Calculated values of the net spin moments per atom for 7 crystals of space group Pmma are collected in the table. The calculations used r2SCAN in VASP. Mean atomic masses come straight from the formula, not from the calculations.

```
crystal  net moment per atom (μB)  mean atomic mass (u)
BaCuO2                      0.246                  58.2
CoNiSn2                     0.269                  88.8
Co2SiGe                     0.394                  54.6
LuInCo2                     0.788                 101.9
YInCo2                      0.814                  80.4
CoPd                        1.214                  82.7
FeNi                        1.809                  57.3
```

Comparing the net spin moment per atom with the mean atomic mass does not reveal any clear pattern here. At the top of the range of net spin moment per atom is FeNi with 1.809 μB. At the bottom is BaCuO2 with 0.246 μB.